**Point defects in crystals that contain nitrogen: density of states near the Fermi level and defect formation energy**

The table lists density of states near the Fermi level and defect formation energy for 17 point defects in crystals that contain nitrogen, calculated with r2SCAN in GPAW 26.7.0.

```
crystal     crystal structure                                                     defect  DOS within 0.4 eV of the Fermi level (states/eV per atom)  defect formation energy (eV)
AlIn3PN3                 P3m1                           N interstitial, cell of 33 atoms                                                       0.12                          1.23
Ta3WN4                  P-6m2                         Ta-on-W antisite, cell of 32 atoms                                                       0.21                         -2.80
Hf2CN                  P4/mmm                          N-on-C antisite, cell of 32 atoms                                                       0.22                         -1.44
Ta2Nb2CN3                P3m1         Ta vacancy (next to 3 C and 3 N), cell of 31 atoms                                                       0.27                          3.98
HfMoN2                    P-6                 Mo vacancy (3-fold site), cell of 35 atoms                                                       0.27                          3.96
ZrHfN2                   R-3m                           C interstitial, cell of 29 atoms                                                       0.27                          4.06
Hf2TaNbN4                P3m1                 Hf vacancy (site 2 of 2), cell of 31 atoms                                                       0.28                          2.49
Zr2TiN3                I4/mmm                               Zr vacancy, cell of 29 atoms                                                       0.28                          2.73
Ti3CN2                 I4/mmm         Ti vacancy (next to 4 C and 2 N), cell of 29 atoms                                                       0.29                          5.92
Ti4CN3                   Cmmm         Ti vacancy (next to 1 C and 5 N), cell of 31 atoms                                                       0.30                          4.06
TiMoN2                  P-3m1                           B interstitial, cell of 37 atoms                                                       0.31                          2.29
WMo3N4                  P-6m2                           N interstitial, cell of 33 atoms                                                       0.35                          2.75
TiTaCN                    R3m                                N vacancy, cell of 27 atoms                                                       0.35                          2.34
Hf2Ti3CN4                 R3m  Ti-on-Hf antisite (next to 3 C and 3 N), cell of 40 atoms                                                       0.35                          0.00
Hf2Nb2PC2N             I4/mmm                          N-on-P antisite, cell of 32 atoms                                                       0.39                         -2.27
Ti2N                 P4_2/mnm                           N interstitial, cell of 25 atoms                                                       0.44                          2.66
Mo2AlN               P6_3/mmc                                N vacancy, cell of 31 atoms                                                       0.62                          0.72
```

Across the table, defect formation energy and density of states near the Fermi level vary without a clear relation. Defect energies are for neutral defects, with atoms exchanged with the pure elements.